# Notes on crystals of two elements: minimum optical phonon frequencies

The table below covers 10 crystals of two elements. Its columns give the minimum optical phonon frequencies. None of these values was measured. They come from optPBE-vdW calculations in VASP 6.6.1. Unlike the other columns, the mean atomic mass depends only on the formula.

| crystal | structure | min. optical phonon at Γ (cm⁻¹) | mean atomic mass (u) |
|---|---|---|---|
| TaS2 | R3m | 218 | 81.7 |
| PbS2 | Fd-3m | 27 | 90.4 |
| SnS2 | Fd-3m | 60 | 60.9 |
| NbSe2 | R3m | 124 | 83.6 |
| MoSe2 | R3m | 160 | 84.6 |
| SnSe2 | R3m | 53 | 92.2 |
| NbTe2 | R3m | 93 | 116.0 |
| NiSi2 | fluorite | 285 | 38.3 |
| Ge3C | P-4m2 | 97 | 57.5 |
| AlS | P6_3/mmc | 19 | 29.5 |

The minimum optical phonon frequency spans a range from 19 cm⁻¹ for AlS to 285 cm⁻¹ for NiSi2. Knowing the mean atomic mass of a crystal in this table does not tell you much about its minimum optical phonon frequency.